In the table below, 10 crystals of space group R32 that contain oxygen are listed together with their effective hole mass and formation energy, which were calculated with PBEsol using VASP.

```
crystal     hole mass (mₑ)  formation energy (eV/atom)
YSc3B4O12             2.36                     -3.1208
SrLa2TiO6             3.76                     -3.0294
LaSc2SbO6             1.62                     -2.9525
Al2PbB2O7             2.99                     -2.5325
SrHfGa2O6             2.16                     -2.4952
LiTa2AgO6             1.88                     -2.3956
KBe2BBr2O3            1.48                     -2.2983
YTlO3                 1.93                     -2.1690
Mg3Zn3SeO5            0.75                     -1.7305
InBiO3                1.29                     -1.4056
```

The formation energy ranges from -3.1208 eV/atom for YSc3B4O12 to -1.4056 eV/atom for InBiO3. Crystals with a higher formation energy mostly have a smaller effective hole mass. SrHfGa2O6 and LaSc2SbO6 run against this tendency. Although SrHfGa2O6 has the higher formation energy (-2.4952 eV/atom, compared with -2.9525 eV/atom for LaSc2SbO6), its effective hole mass of 2.16 mₑ is larger than the 1.62 mₑ of LaSc2SbO6.